The data set covers 9 crystals of space group Pmm2 that contain sulfur. For each crystal it gives volume per atom, formation energy and lattice parameter c, calculated with rev-vdW-DF2 using Quantum ESPRESSO.

```
crystal    volume per atom (Å³)  formation energy (eV/atom)   c (Å)
WMo3S8                   17.924                       −1.02  5.4892
ReWMo2S8                 17.840                       −0.87  5.4923
ReW2MoS8                 17.915                       −0.85  5.4961
NbReW2S8                 18.134                       −1.00  5.5132
Nb2ReWS8                 18.389                       −1.06  5.5928
Nb2ReMoS8                18.328                       −0.99  5.6163
Nb2WMoS8                 18.328                       −1.10  5.6331
Ti2ReWS8                 18.251                       −1.07  5.6349
Nb3MoS8                  19.096                       −1.16  5.7090
```

The lattice parameter c ranges from 5.4892 Å for WMo3S8 to 5.7090 Å for Nb3MoS8. Crystals with a larger lattice parameter c mostly have a larger volume per atom as well. Ti2ReWS8 and Nb2ReWS8 are one exception to this. The lattice parameter c of Ti2ReWS8 is larger (5.6349 Å against 5.5928 Å). Its volume per atom is smaller (18.251 Å³ against 18.389 Å³). The mean lattice parameter c is 5.6129 Å for the 5 crystals that contain niobium. For the remaining crystals it is 5.5281 Å.